## Crystals that contain iron: net spin moment per atom and degree of spin polarisation near the Fermi level

The table covers 11 crystals that contain iron. Its columns give the net spin moment per atom and degree of spin polarisation near the Fermi level, as calculated with PBEsol in GPAW 26.7.0. The crystal structures had been relaxed with PBE before these calculations. Unlike the other values, the mean atomic mass follows directly from the formula.

| crystal | net moment per atom (μB) | mean atomic mass (u) | degree of spin polarisation (%) |
|---|---|---|---|
| Fe3Co2Ni (P4/mmm) | 2.09 | 57 | 70 |
| Fe2PdIr (P4/mmm) | 1.46 | 103 | 5 |
| Mn2FeCo (P4mm) | 1.69 | 56 | 55 |
| TiFeO3 (R-3) | 0.80 | 30 | 100 |
| AlFeNiRu (F-43m) | 1.01 | 61 | 63 |
| FeCuSe2 (P3m1) | 0.92 | 69 | 36 |
| Sr2ZrFeO6 (Fm-3m) | 0.20 | 42 | 100 |
| Fe3Pd2Pt (P4/mmm) | 1.65 | 96 | 53 |
| MnFeCo3Ni3 (P4mm) | 1.49 | 58 | 22 |
| FePtIr6 (P4/mmm) | 0.29 | 176 | 21 |
| Cr3Fe3Sn2 (P-6m2) | 0.88 | 70 | 18 |

Most crystals with a higher mean atomic mass show a lower degree of spin polarisation near the Fermi level. Compare Fe3Pd2Pt and MnFeCo3Ni3. The mean atomic mass is 96 u for Fe3Pd2Pt and 58 u for MnFeCo3Ni3. The degree of spin polarisation near the Fermi level is 53 % for Fe3Pd2Pt and 22 % for MnFeCo3Ni3. So Fe3Pd2Pt has the higher mean atomic mass but the higher degree of spin polarisation near the Fermi level. Fe3Co2Ni and MnFeCo3Ni3 show how the degree of spin polarisation near the Fermi level can differ at a similar mean atomic mass. The mean atomic mass is 57 u and 58 u. The degree of spin polarisation near the Fermi level is 70 % and 22 %.